# Results for crystals of the CsCl type that contain rhodium: transverse speed of sound and lattice parameter a

We computed the transverse speed of sound and lattice parameter a of 7 crystals of the CsCl type that contain rhodium at the MACE-MPA-0 level in MACE, and the table gathers the values.

| crystal | transverse speed of sound (km/s) | a (Å) |
|---|---|---|
| ZrRh | 1.86 | 3.30 |
| InRh | 2.10 | 3.24 |
| YRh | 2.24 | 3.44 |
| FeRh | 2.49 | 3.02 |
| MgRh | 2.89 | 3.13 |
| MnRh | 2.90 | 3.05 |
| AlRh | 3.61 | 3.00 |

Crystals with a larger lattice parameter a mostly show a lower transverse speed of sound, although not every pair need follow this. The trend does not hold for YRh and ZrRh. Although the lattice parameter a of YRh is larger (3.44 Å versus 3.30 Å), its transverse speed of sound (2.24 km/s) is higher than that of ZrRh (1.86 km/s). The transverse speed of sound is highest for AlRh (3.61 km/s) and lowest for ZrRh (1.86 km/s).